### Table of films with (11-20) faces with their electron affinity, ionisation energy and band gap

For 12 films with (11-20) faces, the table gives electron affinity, ionisation energy and band gap. Everything in it was computed with HSE06 in VASP. Before these calculations, the structures had been relaxed with PBEsol, which is another method.

| crystal | crystal structure | film | electron affinity (eV) | ionisation energy (eV) | band gap (eV) |
|---|---|---|---|---|---|
| KGdS2(11-20) | R-3m | 8.1 Å | 1.92 | 5.13 | 3.21 |
| Sc3C2F(11-20) | P-3m1 | 8.3 Å | 2.44 | 3.55 | 1.11 |
| LiAgCl2(11-20) | R3m | 4.0 Å | 2.54 | 7.30 | 4.76 |
| CaMgTe2(11-20) | P3m1 | 9.5 Å | 2.68 | 6.01 | 3.33 |
| Mg2AsCl(11-20) | R3m | 10.9 Å | 3.47 | 4.92 | 1.44 |
| Al2PN(11-20) | R3m | 6.9 Å | 3.53 | 5.75 | 2.22 |
| GaInSb2(11-20) | P3m1 | 11.1 Å | 3.66 | 5.00 | 1.33 |
| Al2AsP(11-20) | P3m1 | 9.8 Å | 3.69 | 6.03 | 2.34 |
| Ga4InP5(11-20) | R3m | 7.8 Å | 3.85 | 5.76 | 1.91 |
| Ge2SnSe3(11-20) | P3m1 | 8.0 Å | 3.90 | 5.05 | 1.15 |
| Cd2AsBr(11-20) | P3m1 | 8.9 Å | 3.97 | 5.53 | 1.55 |
| Cd2AsCl(11-20) | P3m1 | 8.9 Å | 4.09 | 5.53 | 1.44 |

Crystals with a higher ionisation energy mostly have a larger band gap as well, though not in every case. It doesn't hold for Ga4InP5(11-20) and KGdS2(11-20). With 5.76 eV against 5.13 eV, Ga4InP5(11-20) has the higher ionisation energy of the two, yet its band gap (1.91 eV) is smaller than that of KGdS2(11-20) (3.21 eV). Of all the crystals listed, LiAgCl2(11-20) has the largest band gap and Sc3C2F(11-20) the smallest band gap: 4.76 eV and 1.11 eV, respectively. A similar ionisation energy doesn't mean a similar band gap here. KGdS2(11-20) and Ge2SnSe3(11-20) have 5.13 eV and 5.05 eV, but 3.21 eV and 1.15 eV.